**The Fermi velocities of crystals of two elements**

For 18 crystals of two elements, the table shows the Fermi velocities. These were obtained from PBEsol calculations in FLEUR MaX-R8.1. Before these calculations, the structures were relaxed with PBE. The column with the mean atomic mass is not a computed result. It is derived from the formula.

```
crystal,structure,mean atomic mass (u),mean Fermi velocity (×10⁵ m/s)
Ni3Ge,Cu3Au type,62,1.58
CoSi,Pmmn,44,2.67
FePd,CsCl type,81,2.74
NiPt3,Cu3Au type,161,2.90
AlNi3,Fm-3m,51,2.96
NiAg,R-3m,83,3.06
ZrNi,Cmcm,75,3.14
PdS,NiAs type,69,3.69
TiPt,CsCl type,121,3.83
TaV,Cmmm,116,3.87
VSi,Amm2,40,4.35
MoB,Cmcm,53,5.72
Al3Rh,P4/mmm,46,7.20
Al2Ni,Immm,38,7.74
NaIn2,P6/mmm,84,8.68
AgBi2,P6/mmm,175,9.05
AlCu,C2/m,45,9.56
SnAs,rock salt,97,13.89
```

The Fermi velocity ranges from 1.58 ×10⁵ m/s for Ni3Ge to 13.89 ×10⁵ m/s for SnAs. Knowing the mean atomic mass of a crystal here says little about its Fermi velocity.